Crystals of space group Imma that contain oxygen compared by band gap and lattice parameter b

For a first look at crystals of space group Imma that contain oxygen, the table shows the band gap and lattice parameter b of 9 of them, as calculated with vdW-DF-cx in SIESTA.

| crystal | band gap (eV) | b (Å) |
|---|---|---|
| CrFe2O4 | 0.000 | 5.94 |
| ZnAlGaO4 | 3.101 | 5.89 |
| BaZrO3 | 3.084 | 8.40 |
| SrZrO3 | 3.503 | 8.18 |
| LaGaO3 | 3.293 | 7.78 |
| Bi2BrClO2 | 2.164 | 5.58 |
| CrWO6 | 0.000 | 7.18 |
| LaYI2O2 | 3.504 | 5.71 |
| MgAlGaO4 | 3.722 | 5.91 |

SrZrO3 and LaYI2O2 have nearly the same band gap (3.503 eV and 3.504 eV), but clearly different values of the lattice parameter b: 8.18 Å and 5.71 Å. If you compare the band gap with the lattice parameter b, no clear pattern shows up in this table. The 3 crystals that contain gallium have a mean band gap of 3.372 eV. For the others, the mean is 2.042 eV.